The following values of lattice parameter c and lattice parameter b were calculated for 7 crystals of space group Cm that contain tellurium with PBEsol+D3(BJ), using SIESTA. The mean atomic mass is not a calculated result but follows from the formula.

```
crystal        c (Å)   b (Å)  mean atomic mass (u)
Cd4Te3Se        7.76  4.4923                   114
Cd4Te2SeS       7.54  4.3910                   102
Bi3SbTe6        7.49  4.3243                   151
Cd4TeSeS2       7.34  4.2812                    90
Bi4AsTe3SeBr    7.39  4.2561                   145
Bi4AsTe2Se2Br   7.32  4.2102                   140
Bi4AsTeSe3Br    7.27  4.1750                   136
```

In most cases, a larger lattice parameter b goes with a larger lattice parameter c. Cd4TeSeS2 and Bi4AsTe3SeBr run against this tendency: Cd4TeSeS2 has the larger lattice parameter b (4.2812 Å against 4.2561 Å), yet its lattice parameter c is smaller (7.34 Å against 7.39 Å).

The 3 crystals that contain bromine have a mean lattice parameter c of 7.33 Å, the others one of 7.53 Å. Cd4Te3Se shows the largest lattice parameter c, 7.76 Å, while Bi4AsTeSe3Br shows the smallest lattice parameter c, 7.27 Å.